A table of films with (110) faces and their band gap and electron affinity

Here are 9 films with (110) faces with their band gap and electron affinity. None of these numbers were measured. They come from PBE+D3(BJ) calculations run in CP2K 2026.2. The structures themselves were not relaxed here. That was done before, with PBEsol.

| crystal | crystal structure | film | band gap (eV) | electron affinity (eV) |
|---|---|---|---|---|
| Rb4HCl3(110) | P4/mmm | 9.7 Å | 3.034 | 0.849 |
| MgO(110) | rock salt | 10.4 Å | 2.032 | 2.727 |
| MgSiN2(110) | I-42d | 4.9 Å | 1.985 | 3.098 |
| LiAgTe(110) | half-Heusler | 4.6 Å | 1.484 | 2.940 |
| Ca2ZnN2(110) | I4/mmm | 10.0 Å | 0.982 | 2.565 |
| ZnSe2(110) | Pa-3 | 6.6 Å | 0.759 | 4.272 |
| LiZnN(110) | half-Heusler | 8.6 Å | 0.652 | 3.185 |
| BP(110) | zinc blende | 8.0 Å | 0.613 | 5.131 |
| BAs(110) | zinc blende | 16.9 Å | 0.320 | 4.690 |

- The band gap and the electron affinity tend to move in opposite directions. Where the band gap is larger, the electron affinity is usually smaller.
- MgSiN2(110) and Ca2ZnN2(110) go against the trend. The band gap is 1.985 eV for MgSiN2(110) and 0.982 eV for Ca2ZnN2(110). But the electron affinity is 3.098 eV for MgSiN2(110) and 2.565 eV for Ca2ZnN2(110), so it is larger for MgSiN2(110).
- 3 crystals in the table contain zinc. Their mean band gap is 0.798 eV. For the rest, it is 1.578 eV.